# Mean nearest-neighbour distance and band gap calculated for films with (11-20) faces

All values of mean nearest-neighbour distance and band gap in this table come from PBE calculations performed with VASP 6.6.1 on 16 films with (11-20) faces.

```
crystal             crystal structure   film  mean nearest-neighbour distance (Å)  band gap (eV)
Hf(11-20)                         hcp  6.4 Å                                 3.01           0.00
VB2(11-20)                     P6/mmm  6.0 Å                                 1.90           0.00
Ag(11-20)                         hcp  5.9 Å                                 2.84           0.00
AuPd(11-20)                      R-3m  5.7 Å                                 2.77           0.00
CoPd(11-20)                      R-3m  8.0 Å                                 2.51           0.00
Ti(11-20)                         hcp  5.9 Å                                 2.73           0.00
Sc3InN4(11-20)                   R-3m  4.9 Å                                 2.19           0.00
TaNbN2(11-20)                   P-6m2  4.5 Å                                 2.03           0.00
SrIn2As2(11-20)              P6_3/mmc  8.6 Å                                 2.73           0.22
AlGa4Sb5(11-20)                   R3m  8.8 Å                                 2.68           0.61
GaCuO2(11-20)                P6_3/mmc  6.0 Å                                 1.87           0.72
Si3C(11-20)                       R3m  3.4 Å                                 1.91           0.79
Ag2BrCl(11-20)                   R-3m  8.1 Å                                 2.65           1.15
Cu3Ag2BrCl4(11-20)                R3m  5.9 Å                                 2.32           1.35
Mg2Zn2HgTe5(11-20)                R3m  9.0 Å                                 2.70           1.55
Al2SbAs(11-20)                   P3m1  4.2 Å                                 2.48           1.69
```

Across the table, the mean nearest-neighbour distance ranges from 1.87 Å for GaCuO2(11-20) to 3.01 Å for Hf(11-20). Here the band gap and the mean nearest-neighbour distance appear to be largely unrelated.